### Point defects in crystals that contain silicon: calculated change in volume per atom and distance to the site's neighbours

Here I collect 10 point defects in crystals that contain silicon and give their change in volume per atom and distance to the site's neighbours, each calculated with PET-OMat-S using UPET 0.3.1.

```
crystal   crystal structure                      defect  change in volume (%)  mean distance to neighbours (Å)
TaSiC2                 P3m1                     11.1% B                  -1.6                             1.78
Si5GeN8                 I-4  Ga-doped, cell of 56 atoms                   1.1                             1.93
SiC                  P6_3mc                    4.17% Al                   0.8                             2.00
In2Si2O7               C2/m   S-doped, cell of 44 atoms                   2.5                             2.09
Si3N4                P6_3/m  Ce-doped, cell of 28 atoms                   6.6                             2.13
Si3Ge5                 P3m1  As-doped, cell of 72 atoms                   0.1                             2.50
Si7Ge                    Pm  In-doped, cell of 32 atoms                   1.7                             2.54
LaIrSi3                I4mm  Ge-doped, cell of 25 atoms                   0.8                             2.65
NbSi2                P6_222                     16.7% V                  -2.0                             2.67
HfTiSi4                Amm2                      25% Ga                   2.2                             2.70
```

I find the largest distance to the site's neighbours for HfTiSi4 with 25% Ga, 2.70 Å, and the smallest for TaSiC2 with 11.1% B, 1.78 Å. There is no clear tendency linking the changes in volume per atom and the distances to the site's neighbours of these crystals.